Electron affinity, ionisation energy, mean nearest-neighbour distance and band gap of films with (11-20) faces that contain antimony

The electron affinity, ionisation energy, mean nearest-neighbour distance and band gap in the following table were computed in SIESTA 5.4.2 with WC, for 6 films with (11-20) faces that contain antimony.

| crystal | crystal structure | film | electron affinity (eV) | ionisation energy (eV) | mean nearest-neighbour distance (Å) | band gap (eV) |
|---|---|---|---|---|---|---|
| MgGeSb2(11-20) | P3m1 | 4.4 Å | 4.166 | 5.0 | 2.626 | 0.847 |
| AlInSbN(11-20) | P3m1 | 3.9 Å | 3.486 | 5.0 | 2.084 | 1.506 |
| In2SbAs(11-20) | R3m | 8.9 Å | 3.900 | 4.7 | 2.697 | 0.777 |
| Sn2SbCl(11-20) | R-3m | 4.5 Å | 4.105 | 4.3 | 2.812 | 0.203 |
| LuScBiSb(11-20) | R3m | 4.3 Å | 3.824 | 4.2 | 2.849 | 0.389 |
| SrCuSb(11-20) | P6_3/mmc | 4.5 Å | 2.403 | 3.7 | 2.699 | 1.253 |

As a rule, a larger mean nearest-neighbour distance goes with a smaller band gap in this table, with some exceptions. Compare LuScBiSb(11-20) and Sn2SbCl(11-20): the mean nearest-neighbour distance is larger for LuScBiSb(11-20) (2.849 Å, against 2.812 Å), but the band gap is larger (0.389 eV, against 0.203 eV). Of all the crystals here, AlInSbN(11-20) has the largest band gap (1.506 eV), while Sn2SbCl(11-20) has the smallest (0.203 eV).